The table lists the distance to the site's neighbours and change in volume per atom of 16 point defects in crystals that contain silicon. All values were calculated with SevenNet-l3i5 in SevenNet.

| crystal | crystal structure | defect | mean distance to neighbours (Å) | change in volume (%) |
|---|---|---|---|---|
| Si3C | P3m1 | 11.1% P | 2.325 | 3.27 |
| SrSiO3 | C2/c | In-doped, cell of 30 atoms | 2.044 | 4.09 |
| SiGe6 | Cm | 8.33% Ga | 2.467 | 0.62 |
| Si3N4 | Fd-3m | 12.5% C | 1.858 | 1.95 |
| Si5Sn | P3m1 | Co-doped, cell of 24 atoms | 2.169 | -1.72 |
| SiC | R3m | B-doped, cell of 40 atoms | 1.973 | 0.94 |
| Si2Ge | Cm | 6.25% Ga | 2.429 | 0.28 |
| Si3Ge2SnN8 | Pm | Bi-doped, cell of 28 atoms | 2.152 | 6.03 |
| Si5Ge2 | R3m | As-doped, cell of 42 atoms | 2.477 | 0.36 |
| SiGe | Pmma | Sb-doped, cell of 32 atoms | 2.619 | 1.83 |
| Si2GeN4 | R3m | O-doped, cell of 28 atoms | 2.006 | 0.69 |
| Co2PdPtSi2 | P-4m2 | 12.5% Cu | 2.354 | 0.71 |
| SiGe3 | R3m | Sb-doped, cell of 28 atoms | 2.651 | 1.59 |
| Hf5Si3 | P6_3/mcm | 10% Zr | 3.200 | 0.51 |
| Si4Ge | R-3m | 4.17% Mg | 2.577 | 2.21 |
| PtSi | Pnma | 25% Al | 2.654 | 0.80 |

In this set, the change in volume per atom and the distance to the site's neighbours seem to vary independently of each other.